The table below lists effective electron mass and band gap for 10 crystals of four elements, all calculated with r2SCAN in GPAW. For the structures, we relied on a prior relaxation with PBEsol.

\begin{tabular}{lrrr}
\hline
crystal & structure & electron mass (mₑ) & band gap (eV) \\
\hline
TiSnPb2O6 & R3m & 0.991 & 2.971 \\
Cs2Ca2BrCl5 & Cmmm & 0.702 & 5.804 \\
LaYH2O4 & Pm & 0.613 & 4.492 \\
CsRbSnCl6 & F-43m & 0.540 & 3.088 \\
Rb2SnBr2Cl4 & I4/mmm & 0.443 & 2.365 \\
AlGa2InO6 & R3 & 0.267 & 3.348 \\
Mg3Zn2CdS6 & P3m1 & 0.225 & 2.558 \\
Zn2CdTeS2 & P3m1 & 0.158 & 0.720 \\
Zn2HgTeS2 & P3m1 & 0.091 & 0.297 \\
AlGa2InSb4 & Pm & 0.045 & 0.690 \\
\hline
\end{tabular}

The largest band gap in the table belongs to Cs2Ca2BrCl5 (5.804 eV), the smallest to Zn2HgTeS2 (0.297 eV). The band gap and the effective electron mass tend to go up together: where the band gap is larger, the effective electron mass is mostly larger as well. Look at LaYH2O4 and TiSnPb2O6 to see that the rule is not strict: LaYH2O4 has a larger band gap (4.492 eV against 2.971 eV), but a smaller effective electron mass (0.613 mₑ against 0.991 mₑ). The 3 crystals that contain sulfur have a mean band gap of 1.192 eV, and the others one of 3.251 eV.